This table lists the density, elastic constant C44 and transverse speed of sound of 14 crystals that contain magnesium. All values were calculated with rigid-ion Morse in LAMMPS 22 Jul 2025.

| crystal | structure | density (g/cm³) | C44 (GPa) | transverse speed of sound (km/s) |
|---|---|---|---|---|
| Mg3ZnSi2O8 | P-3m1 | 3.6 | 68.2 | 3.62 |
| MgSnO3 | R-3 | 5.5 | 54.0 | 3.52 |
| Mg3Co5O8 | P3m1 | 4.3 | 39.9 | 2.74 |
| MgZn2SiO5 | P4/nmm | 4.6 | 95.4 | 4.01 |
| MgO | P6_3mc | 2.8 | 29.2 | 3.33 |
| MgZnO2 | P-4m2 | 4.3 | 62.6 | 2.82 |
| MgTiZnSnO6 | R3 | 5.4 | 46.9 | 3.57 |
| MgCr4NiO8 | F-43m | 4.7 | 93.4 | 3.94 |
| Mg4TiSnO8 | F-43m | 4.1 | 88.9 | 3.85 |
| MgGeO3 | R-3 | 4.8 | 63.9 | 4.34 |
| MgSiO3 | R32 | 3.7 | 46.2 | 4.53 |
| Mg2SiO4 | spinel | 3.4 | 107.4 | 5.35 |
| Mg2ZrGeO6 | R3 | 4.7 | 57.4 | 4.04 |
| Sr3MgO4 | P4/mmm | 4.7 | 33.8 | 3.12 |

The density and the transverse speed of sound do not follow each other in any clear way here.